## Survey of crystals that contain phosphorus: band gap, maximum zone-centre phonon frequency without LO shift, density and volume per atom

For 14 crystals that contain phosphorus, the band gap, maximum zone-centre phonon frequency without LO shift, density and volume per atom were calculated with PBEsol, using the unnamed plane-wave code. The table collects the results.

| crystal | structure | band gap (eV) | max. phonon at Γ, no LO shift (cm⁻¹) | density (g/cm³) | volume per atom (Å³) |
|---|---|---|---|---|---|
| Ca3BPO3 | P6_3/mmc | 2.45 | 1294.21 | 2.7 | 16.09 |
| NaHgP | P4/nmm | 0.00 | 264.13 | 6.4 | 21.97 |
| YPO4 | I4_1/amd | 5.96 | 1037.09 | 4.3 | 11.87 |
| Ga5As4P | Imm2 | 0.66 | 353.46 | 5.1 | 22.11 |
| Al2In2P3N | Pmm2 | 0.17 | 640.85 | 4.1 | 19.77 |
| Ga5As3P2 | R3m | 0.82 | 367.37 | 4.9 | 21.60 |
| AlGa7P8 | P-4m2 | 1.40 | 460.43 | 3.9 | 20.16 |
| BaCd2P2 | P-3m1 | 0.77 | 256.69 | 5.7 | 24.68 |
| GaIn3P4 | Cm | 0.65 | 351.94 | 4.7 | 23.99 |
| Al6SbAs3P2 | P3m1 | 0.43 | 438.41 | 3.4 | 22.96 |
| AlGa2In3P6 | C2 | 1.17 | 409.56 | 4.3 | 22.68 |
| Al2PN | P3m1 | 0.00 | 642.76 | 2.7 | 14.94 |
| Sr3Si2P4 | C2/c | 0.85 | 492.12 | 3.4 | 24.35 |
| AlGaInP3 | Imm2 | 1.42 | 425.76 | 3.9 | 21.88 |

The highest maximum zone-centre phonon frequency without LO shift belongs to Ca3BPO3 (1294.21 cm⁻¹), the lowest maximum zone-centre phonon frequency without LO shift to BaCd2P2 (256.69 cm⁻¹). There is a tendency for the density to be lower in crystals whose maximum zone-centre phonon frequency without LO shift is higher. YPO4 and Al6SbAs3P2 go against the tendency. With 1037.09 cm⁻¹ against 438.41 cm⁻¹, the maximum zone-centre phonon frequency without LO shift of YPO4 is higher, while its density, 4.3 g/cm³, is higher than that of Al6SbAs3P2, 3.4 g/cm³.